For 8 films with (111) faces that contain copper, the surface energy and mean nearest-neighbour distance were calculated with PBEsol, using VASP, and the results are collected in the following table.

```
crystal     crystal structure    film  surface energy (J/m²)  mean nearest-neighbour distance (Å)
Cu2O(111)               Pn-3m   7.3 Å                  0.927                                1.831
NiCu2(111)           fluorite   9.3 Å                  1.288                                2.300
CoCu3(111)         Cu3Au type   4.1 Å                  1.792                                2.417
Al2Cu(111)       antifluorite   6.6 Å                  1.388                                2.445
NiCu3(111)         Cu3Au type   6.1 Å                  1.798                                2.477
Cu(111)                   fcc   6.2 Å                  1.643                                2.499
Cu3Pt(111)         Cu3Au type   6.4 Å                  1.713                                2.558
CuAu3(111)         Cu3Au type  11.5 Å                  1.095                                2.760
```

When the mean nearest-neighbour distance is compared with the surface energy, no consistent pattern is found for these crystals. At one end of the range lies NiCu3(111), whose surface energy of 1.798 J/m² is the highest in the table. At the other end lies Cu2O(111), with 0.927 J/m². With mean nearest-neighbour distance values of 2.445 Å and 2.477 Å, Al2Cu(111) and NiCu3(111) are nearly matched, but the surface energy of Al2Cu(111) (1.388 J/m²) differs clearly from that of NiCu3(111) (1.798 J/m²).